The following data cover 9 gallium vacancies in crystals that contain nitrogen. For each, the table gives the maximum atomic spin moment and gap between filled and empty levels, calculated with HSE06@PBE in GPAW. The crystal structures were relaxed beforehand with PBEsol, a different method from the one used for the values here.

```
crystal     crystal structure                                                               defect  max. spin moment of an atom (μB)  gap between filled and empty levels (eV)
Ga5InN6                    R3                           Ga vacancy (site 2 of 3), cell of 23 atoms                              0.27                                      0.86
Al2Ga2InN5                 Cm                           Ga vacancy (site 2 of 2), cell of 29 atoms                              0.25                                      0.82
Ga2InN3                 I-4m2                                         Ga vacancy, cell of 29 atoms                              0.24                                      0.54
AlGa5N6                  P31m                           Ga vacancy (site 1 of 2), cell of 35 atoms                              0.24                                      0.53
AlGa2N3                 I-4m2                                         Ga vacancy, cell of 29 atoms                              0.23                                      1.07
GaN                  wurtzite                                         Ga vacancy, cell of 35 atoms                              0.23                                      0.48
GaInN2                 Pmc2_1                                         Ga vacancy, cell of 31 atoms                              0.23                                      0.47
GaAlN2                     Cm                           Ga vacancy (site 3 of 3), cell of 35 atoms                              0.23                                      0.63
GaAl3N4                 P-42m  Ga vacancy, −3% biaxial strain in the (001) plane, cell of 31 atoms                              0.22                                      1.13
```

Among these crystals the gap between filled and empty levels is largest for the Ga vacancy in GaAl3N4 and smallest for the Ga vacancy in GaInN2, with values of 1.13 eV and 0.47 eV. In this table the gap between filled and empty levels and the maximum atomic spin moment show no clear relation to each other.